Table of mean nearest-neighbour distance, formation energy and band gap for crystals that contain cadmium

We now look at 11 crystals that contain cadmium. Their mean nearest-neighbour distance, formation energy and band gap, as given below, come from SCAN+rVV10 calculations carried out in VASP.

```
crystal,structure,mean nearest-neighbour distance (Å),formation energy (eV/atom),band gap (eV)
ZnCd2SeS2,Imm2,2.41,-0.7902,1.5
MgCd2SeS2,Imm2,2.48,-1.0227,2.0
CdS,P3_221,2.53,-0.7130,1.4
Ba4CdO5,I4/m,2.53,-2.5098,2.6
MgCd3Se2S2,R3m,2.55,-0.9259,1.3
Cd2HgSeS2,Imm2,2.55,-0.5577,0.5
CdSe,wurtzite,2.64,-0.6665,1.0
MgCd2S3,Immm,2.65,-1.0416,1.1
CdGeSe2,P4/mmm,2.81,-0.3838,0.0
CdSe,rock salt,2.83,-0.5842,0.0
Cd6Mo,Fm-3m,2.96,0.1406,0.0
```

There is a general tendency for the band gap to be smaller in crystals whose mean nearest-neighbour distance is larger. Compare Ba4CdO5 with ZnCd2SeS2. Although the mean nearest-neighbour distance of Ba4CdO5 (2.53 Å) is larger than that of ZnCd2SeS2 (2.41 Å), the band gap of Ba4CdO5 (2.6 eV) is larger than that of ZnCd2SeS2 (1.5 eV). The mean nearest-neighbour distance of Ba4CdO5 (2.53 Å) is close to that of MgCd3Se2S2 (2.55 Å). Their band gap, however, is quite different, 2.6 eV for Ba4CdO5 and 1.3 eV for MgCd3Se2S2.